## Computed density and lattice parameter a for a set of crystals with the cubic perovskite structure

For 8 crystals with the cubic perovskite structure, the density and lattice parameter a were calculated with SevenNet-0. The program used was SevenNet. The table below shows the results. The mean atomic mass follows from the chemical formula alone, so it is not a calculated result.

| crystal | density (g/cm³) | mean atomic mass (u) | a (Å) |
|---|---|---|---|
| RbPbI3 | 4.306 | 134.7 | 6.3796 |
| CsSnI3 | 4.242 | 126.5 | 6.2789 |
| CsCdI3 | 4.716 | 125.2 | 6.0409 |
| RbCdBr3 | 4.193 | 87.5 | 5.5753 |
| LaFeS3 | 5.245 | 58.2 | 4.5160 |
| NdGaO3 | 7.447 | 52.4 | 3.8801 |
| YAlO3 | 5.301 | 32.8 | 3.7165 |
| CaSiO3 | 4.117 | 23.2 | 3.6049 |

If the crystals are sorted by lattice parameter a, they come out in exactly the same order as when sorted by mean atomic mass. There is no exception. RbPbI3 has the largest lattice parameter a, 6.3796 Å. CaSiO3 has the smallest, 3.6049 Å.